# A table of crystals that contain copper with their transverse speed of sound, longitudinal speed of sound and mean nearest-neighbour distance

The following table gives the calculated transverse speed of sound, longitudinal speed of sound and mean nearest-neighbour distance for each of 13 crystals that contain copper. All values were obtained with MACE-MPA-0+D3(BJ) in MACE 0.3.16.

| crystal | transverse speed of sound (km/s) | longitudinal speed of sound (km/s) | mean nearest-neighbour distance (Å) |
|---|---|---|---|
| CuAgCl2 (P4/mmm) | 1.206 | 3.505 | 2.654 |
| Y4Cu4SeS3O4 (I4mm) | 2.494 | 4.695 | 2.315 |
| CuAgS (Cmcm) | 1.258 | 2.886 | 2.314 |
| VCu3SeS3 (R3m) | 2.606 | 4.489 | 2.257 |
| GaCu2BS4 (I-4) | 3.028 | 5.914 | 2.064 |
| Ba2Cu2O3 (C2/m) | 1.674 | 3.554 | 2.007 |
| Ga2InCuO4 (P-6m2) | 3.073 | 5.883 | 1.985 |
| NbCuO3 (Cc) | 2.579 | 6.043 | 1.963 |
| ScIn2Cu3O6 (C2/m) | 2.417 | 5.498 | 1.928 |
| AlIn2Cu3O6 (C2/m) | 2.726 | 5.731 | 1.912 |
| AlInCu2O4 (C2/m) | 2.967 | 6.115 | 1.904 |
| AlGaCu2O4 (C2/m) | 3.354 | 6.590 | 1.885 |
| LiCu7O4 (P2/m) | 1.289 | 4.782 | 1.826 |

A general tendency may be observed here: the higher the transverse speed of sound, the higher, as a rule, the longitudinal speed of sound. The tendency does not hold in every case. Compare VCu3SeS3 and ScIn2Cu3O6: the former has the higher transverse speed of sound (2.606 km/s against 2.417 km/s), but its longitudinal speed of sound is lower (4.489 km/s against 5.498 km/s). Among these crystals, AlGaCu2O4 has the highest transverse speed of sound and CuAgCl2 the lowest.